**Data on density, maximum atomic spin moment and volume per atom for crystals of space group Pmn2_1**

Using VASP 6.6.1 with PBEsol, we calculated the density, maximum atomic spin moment and volume per atom of 10 crystals of space group Pmn2_1, and the results are collected in the table. The mean atomic mass needs no calculation beyond the formula itself.

| crystal | density (g/cm³) | max. spin moment of an atom (μB) | volume per atom (Å³) | mean atomic mass (u) |
|---|---|---|---|---|
| Li2AlFeO4 | 3.18 | 3.9 | 10.474 | 20.1 |
| Fe3CoB4 | 7.28 | 1.2 | 7.686 | 33.7 |
| Na2CoGeO4 | 3.79 | 2.5 | 13.221 | 30.2 |
| MoSnO4 | 6.55 | 1.7 | 11.781 | 46.4 |
| TiNb2MnP2 | 7.04 | 1.7 | 13.772 | 58.4 |
| FeBiBr | 8.62 | 2.2 | 22.130 | 114.9 |
| TaVO4 | 7.48 | 1.7 | 10.951 | 49.3 |
| ScMnNi2P2 | 6.22 | 2.9 | 12.416 | 46.5 |
| HfNb2MnP2 | 9.02 | 1.9 | 14.766 | 80.2 |
| MnFeP2 | 6.50 | 0.7 | 11.038 | 43.2 |

Among all entries, FeBiBr shows the largest volume per atom (22.130 Å³) and Fe3CoB4 the smallest (7.686 Å³). Sorting by mean atomic mass shows a tendency: the higher the mean atomic mass, the larger the volume per atom, with some departures. Consider TaVO4 and Na2CoGeO4. Although the mean atomic mass of TaVO4 is higher (49.3 u against 30.2 u), its volume per atom is smaller: 10.951 Å³ against 13.221 Å³.